**Calculated defect formation energy, outward shift of the neighbours and maximum shift of a host atom for aluminium vacancies**

The table below lists defect formation energy, outward shift of the neighbours and maximum shift of a host atom for 6 aluminium vacancies. These are calculated values, obtained with PBEsol using GPAW 26.7.0.

| crystal | crystal structure | defect | defect formation energy (eV) | mean outward shift of neighbours (Å) | max. shift of a host atom (Å) |
|---|---|---|---|---|---|
| Na3AlGeSe | Ima2 | Al vacancy, cell of 23 atoms | 0.96 | −0.094 | 1.02 |
| GaAlAs2 | P3m1 | Al vacancy, −0.8% biaxial strain in the (0001) plane, cell of 35 atoms | 3.56 | −0.282 | 0.33 |
| Al2AsP | R3m | Al vacancy (next to 3 As and 1 P), cell of 27 atoms | 4.20 | −0.238 | 0.32 |
| GaAl3As4 | R3m | Al vacancy (site 3 of 3), −2% biaxial strain in the (0001) plane, cell of 31 atoms | 3.57 | −0.211 | 0.28 |
| Al10WMo | P312 | Al vacancy (site 1 of 5), cell of 35 atoms | 2.03 | −0.036 | 0.13 |
| HfAl3 | I4/mmm | Al vacancy (site 2 of 3), cell of 31 atoms | 1.91 | −0.030 | 0.07 |

At the top end of the defect formation energy column sits the Al vacancy in Al2AsP with 4.20 eV. At the bottom end sits the Al vacancy in Na3AlGeSe with 0.96 eV. In most cases, a crystal whose defect formation energy is higher has an outward shift of the neighbours that is smaller. The Al vacancy in Al2AsP and the Al vacancy in GaAlAs2 are a case where the trend breaks. Although the Al vacancy in Al2AsP has the higher defect formation energy, at 4.20 eV versus 3.56 eV, its outward shift of the neighbours is larger, at −0.238 Å versus −0.282 Å. The mean defect formation energy is 3.78 eV for the 3 crystals that contain arsenic and 1.63 eV for all the others.